Calculated formation energy, volume per atom and density for crystals that contain beryllium

Calculations with PET-MAD-S 1.6+D3(BJ) in UPET provide the formation energy, volume per atom and density of the 11 crystals that contain beryllium compiled below. The mean atomic mass follows from the formula alone and was not calculated.

```
crystal      structure  formation energy (eV/atom)  mean atomic mass (u)  volume per atom (Å³)  density (g/cm³)
Zn2BeHg2Te5        R3m                       -0.34                 117.9                29.468            6.643
BeIn2P2S         P-6m2                       -0.16                  55.4                22.406            4.109
Zn2BeHg3S6          Cm                       -0.63                  77.8                21.339            6.056
Sc2BeP2S         P-6m2                       -1.14                  32.2                20.980            2.545
Be2PI              R3m                       -0.35                  44.0                20.056            3.641
Zn3Be2SeS4         R3m                       -1.05                  42.1                17.805            3.930
Zn2Be2SeS3        P3m1                       -1.04                  40.5                17.436            3.856
LiBeAs          P4/nmm                       -0.59                  30.3                13.899            3.619
LaBe2N2Cl        P-6m2                       -1.00                  36.7                12.680            4.811
LuBe2N2Cl        P-6m2                       -1.29                  42.7                11.081            6.405
Be2GaN2Cl        P-6m2                       -0.66                  25.2                 9.729            4.302
```

A larger volume per atom generally goes with a higher mean atomic mass in this set. The tendency does not hold for Sc2BeP2S relative to LuBe2N2Cl: with 20.980 Å³ against 11.081 Å³, Sc2BeP2S has the larger volume per atom, but its mean atomic mass of 32.2 u is lower than that of LuBe2N2Cl, 42.7 u. Although the volume per atom of Zn2BeHg3S6 (21.339 Å³) is close to that of Sc2BeP2S (20.980 Å³), the mean atomic mass is 77.8 u for Zn2BeHg3S6 and 32.2 u for Sc2BeP2S.